**Crystals that contain niobium: computed elastic constant C12, volume per atom and maximum zone-centre phonon frequency without LO shift**

This table lists the elastic constant C12, volume per atom and maximum zone-centre phonon frequency without LO shift of 10 crystals that contain niobium. All values were calculated with SevenNet-0 in SevenNet. These results say nothing about whether each crystal can be made. Some of them exist only on paper.

| crystal | structure | C12 (GPa) | volume per atom (Å³) | max. phonon at Γ, no LO shift (cm⁻¹) |
|---|---|---|---|---|
| ZrHf2NbO8 | P-42m | 129 | 11.30 | 633 |
| ZrHfNb2O8 | P-4m2 | 189 | 11.33 | 545 |
| Zr2HfNbO8 | P-4m2 | 205 | 11.44 | 593 |
| NbCuWO6 | R3 | 117 | 12.37 | 885 |
| K2NbVO6 | Fm-3m | 190 | 12.37 | 804 |
| NaNb2AgO6 | R3 | 86 | 12.73 | 858 |
| Ce2NbVO8 | I-4 | 181 | 13.16 | 736 |
| NbAgWO6 | R3 | 84 | 13.54 | 938 |
| HfNbFe4 | F-43m | 121 | 13.81 | 295 |
| NbAl2Ru | I-4m2 | 203 | 15.52 | 294 |

Zr2HfNbO8 has the highest elastic constant C12 in the table, at 205 GPa. NbAgWO6 has the lowest elastic constant C12, at 84 GPa. The elastic constant C12 and the maximum zone-centre phonon frequency without LO shift mostly move in opposite directions here. Where the elastic constant C12 is higher, the maximum zone-centre phonon frequency without LO shift is usually lower. Take K2NbVO6 and HfNbFe4. The elastic constant C12 of K2NbVO6 is higher, 190 GPa against 121 GPa. But its maximum zone-centre phonon frequency without LO shift is higher, 804 cm⁻¹ against 295 cm⁻¹. ZrHfNb2O8 and K2NbVO6 have nearly the same elastic constant C12, 189 GPa and 190 GPa. Their maximum zone-centre phonon frequency without LO shift differs clearly: 545 cm⁻¹ against 804 cm⁻¹.